**Crystals of three elements: Fermi velocity and density**

For 7 crystals of three elements, the Fermi velocity and density were calculated with PBEsol using Quantum ESPRESSO 7.5, and the results are given below.

| crystal | structure | mean Fermi velocity (×10⁵ m/s) | density (g/cm³) |
|---|---|---|---|
| Al2NiAg | Heusler | 10.9 | 6.7 |
| InFeCo2 | Heusler | 5.6 | 9.4 |
| Hg2PF | R3m | 5.4 | 8.1 |
| NbSiC2 | P-4m2 | 3.6 | 4.9 |
| GaAuRu2 | P4/mmm | 3.3 | 13.6 |
| Mn2MoSi | Heusler | 2.3 | 8.3 |
| MgSc2Tl | Heusler | 2.0 | 6.0 |

The highest density in the table is found for GaAuRu2 (13.6 g/cm³), the lowest for NbSiC2 (4.9 g/cm³). The Fermi velocity and the density appear to be unrelated for the crystals listed here.